Here you will find 12 crystals that contain arsenic, each with its Debye temperature and maximum zone-centre phonon frequency without LO shift. None of these values are measured. They come from PET-OMat-S calculations run in UPET 0.3.1.

| crystal | elastic Debye temperature (K) | max. phonon at Γ, no LO shift (cm⁻¹) |
|---|---|---|
| Ga6BSb4As3 (R3m) | 283 | 574 |
| Al4GaAs5 (Imm2) | 369 | 356 |
| TaAs (I4_1md) | 356 | 254 |
| ZnAl4As4Se (R3m) | 359 | 380 |
| Al2InAsN2 (P3m1) | 435 | 691 |
| Al3In2As5 (R3m) | 303 | 360 |
| TaNb3Sb2As2 (Pmm2) | 344 | 246 |
| Al4As2PN (Cm) | 477 | 619 |
| Al7As3P4 (R3m) | 456 | 452 |
| ZnAlAsS (R3m) | 365 | 394 |
| In2SbAs (P-4m2) | 205 | 185 |
| Ga2InSbAs2 (I-4m2) | 256 | 226 |

Across the table, a higher Debye temperature tends to go with a higher maximum zone-centre phonon frequency without LO shift. Al4GaAs5 and Ga6BSb4As3 go against this tendency. Al4GaAs5 has the higher Debye temperature of the two (369 K against 283 K), yet its maximum zone-centre phonon frequency without LO shift (356 cm⁻¹) is lower than that of Ga6BSb4As3 (574 cm⁻¹). The highest Debye temperature here is that of Al4As2PN, 477 K, and the lowest is that of In2SbAs, 205 K.

Whether all of these crystals can be made is not something these calculations show. A few of them exist only on paper.